For each of 15 point defects in crystals that contain arsenic, the table shows the change in volume per atom and distance to the site's neighbours. These are calculated values (PBEsol, VASP 6.6.1).

| crystal | crystal structure | defect | change in volume (%) | mean distance to neighbours (Å) |
|---|---|---|---|---|
| CsIn2Ag2As3 | P-4m2 | 25% Sn, −0.75% biaxial strain in the (001) plane | 0.54 | 3.0027 |
| AlIn2SbAs2 | P3m1 | Te-doped, −1.6% biaxial strain in the (0001) plane, cell of 24 atoms | 0.68 | 2.8569 |
| Ga3AgAs2Se2 | P-4m2 | Pb-doped, cell of 32 atoms | 2.41 | 2.7614 |
| Mo2As3P | Cm | 5.56% Si | -0.42 | 2.7191 |
| Al2AsP | P-4m2 | 25% Te | 2.52 | 2.6989 |
| TiNi3As4 | P-3m1 | Hf-doped, cell of 32 atoms | 1.09 | 2.6943 |
| AlGaIn2As4 | I-4 | Sn-doped, cell of 32 atoms | 2.49 | 2.6372 |
| MgSnAs2 | R3m | 14.3% In | 0.95 | 2.6268 |
| Cu4SbAs | P4mm | Si-doped, cell of 24 atoms | -0.93 | 2.5595 |
| AlIn3As4 | P-43m | Si-doped, cell of 32 atoms | -0.13 | 2.5277 |
| Ga2SbAs | P3m1 | S-doped, cell of 36 atoms | 0.22 | 2.5188 |
| Al4SbAs3 | P-42m | 12.5% Si, +1.5% biaxial strain in the (001) plane | -0.60 | 2.5076 |
| Y4As2S3 | P-6m2 | Hf-doped, cell of 27 atoms | -1.89 | 2.4631 |
| In2AsP | Pm | Si-doped, cell of 24 atoms | -1.64 | 2.3687 |
| GaAs | zinc blende | N-doped, cell of 32 atoms | -4.00 | 2.0431 |

On the whole, the distance to the site's neighbours and the change in volume per atom rise together, though not in every case. CsIn2Ag2As3 with 25% Sn and Sn-doped AlGaIn2As4 go against this. CsIn2Ag2As3 with 25% Sn has the larger distance to the site's neighbours (3.0027 Å against 2.6372 Å), yet its change in volume per atom is smaller (0.54 % against 2.49 %). Mo2As3P with 5.56% Si and MgSnAs2 with 14.3% In are another exception. Mo2As3P with 5.56% Si has the larger distance to the site's neighbours (2.7191 Å against 2.6268 Å), yet its change in volume per atom is smaller than that of MgSnAs2 with 14.3% In: -0.42 % against 0.95 %. The distance to the site's neighbours of Mo2As3P with 5.56% Si (2.7191 Å) is close to that of Al2AsP with 25% Te (2.6989 Å). Their change in volume per atom, however, differs clearly, at -0.42 % against 2.52 %. CsIn2Ag2As3 with 25% Sn has the largest distance to the site's neighbours in the table, at 3.0027 Å. N-doped GaAs has the smallest distance to the site's neighbours, at 2.0431 Å.